We calculate the mean nearest-neighbour distance and density of 10 crystals of three elements. We use r2SCAN+D3(BJ) and run the calculations in VASP. The table below shows the results. The mean atomic mass is not a calculated result. It follows from the formula alone.

| crystal | structure | mean nearest-neighbour distance (Å) | mean atomic mass (u) | density (g/cm³) |
|---|---|---|---|---|
| W4Se3S5 | Cm | 2.433 | 94.38 | 8.3 |
| NbWSe4 | Cm | 2.542 | 98.77 | 7.8 |
| Bi2TeSe2 | R-3m | 2.942 | 140.70 | 7.6 |
| MoTe4Br | P-1 | 2.757 | 114.38 | 6.2 |
| Sn3Se4S2 | P-3m1 | 2.655 | 81.79 | 5.4 |
| SiGeSn2 | Pmm2 | 2.550 | 84.53 | 5.1 |
| MgZn3O4 | Amm2 | 1.961 | 35.56 | 5.0 |
| Ti4Se7S | P3m1 | 2.544 | 64.69 | 4.9 |
| TiSnS4 | Cm | 2.466 | 49.14 | 3.8 |
| SiGe3S8 | I-42m | 2.194 | 41.87 | 3.2 |

As a rule, a higher mean atomic mass comes with a larger mean nearest-neighbour distance. The rule is a tendency, not a law. An exception is W4Se3S5 against Ti4Se7S. Its mean atomic mass is higher (94.38 u against 64.69 u), yet its mean nearest-neighbour distance is smaller (2.433 Å against 2.544 Å). The mean nearest-neighbour distance ranges from 1.961 Å for MgZn3O4 to 2.942 Å for Bi2TeSe2.